For 7 crystals that contain niobium, we calculated the minimum direct gaps with HSE06, running VASP. Here is what came out. Before these calculations, we relaxed all structures with PBEsol. The mean atomic mass in the table follows from the formula alone, so no calculation was needed for it.

```
crystal	mean atomic mass (u)	minimum direct gap (eV)
MgNb2O6 (C2/m)	34.01	5.503
Lu2TaNbO8 (P2)	62.65	5.303
KLiTaNbO6 (R3)	41.59	4.089
TaNbO5 (Pmm2)	50.55	3.976
RbLiTaNbO6 (R3m)	46.23	3.962
TaNbO5 (Cmcm)	50.55	2.679
NaNbS3 (R3c)	42.42	1.424
```

We see no clear relation between the minimum direct gap and the mean atomic mass in this table. MgNb2O6 comes out on top for minimum direct gap with 5.503 eV, while NaNbS3 sits at the bottom with 1.424 eV.